### Calculated band gaps for crystals of space group P3m1

The table lists the band gaps of 17 crystals of space group P3m1, calculated with r2SCANh in VASP. All structures come from an earlier relaxation with PBE+D3(BJ). The column of mean atomic mass is taken from the formula of each crystal.

```
crystal      band gap (eV)  mean atomic mass (u)
Zn2SbI                 0.3                 94.86
CuSbPBr                0.6                 74.05
Mo4Te2Se3S3            0.8                 81.01
MoSeS                  0.9                 68.99
MoTeSe                 0.9                100.84
CuSbPCl                1.1                 62.93
SnSeS                  1.1                 76.58
In4Se3S                1.3                 91.03
Zn2AsI                 1.3                 83.15
GaIn3Se2S2             1.6                 79.53
Zn2PI                  1.8                 72.16
Ga3InSeS3              2.1                 62.39
AlGa3SeS3              2.2                 51.41
AlBiO3                 2.2                 56.79
LaAlO3                 3.7                 42.78
GdAlO3                 4.0                 46.45
YAlO3                  4.4                 32.78
```

The band gap ranges from 0.3 eV for Zn2SbI to 4.4 eV for YAlO3. A larger band gap mostly goes with a lower mean atomic mass. Compared with CuSbPBr, In4Se3S has the larger band gap (1.3 eV against 0.6 eV) and still the higher mean atomic mass (91.03 u against 74.05 u). A further exception: Zn2AsI has a larger band gap than MoSeS (1.3 eV against 0.9 eV), while the mean atomic mass of Zn2AsI (83.15 u) is higher than that of MoSeS (68.99 u). Down one group of the periodic table, the band gap falls at every step: Zn2PI 1.8 eV, Zn2AsI 1.3 eV, Zn2SbI 0.3 eV. Averaged over the 4 crystals that contain oxygen, the band gap is 3.6 eV, against 1.2 eV for the rest.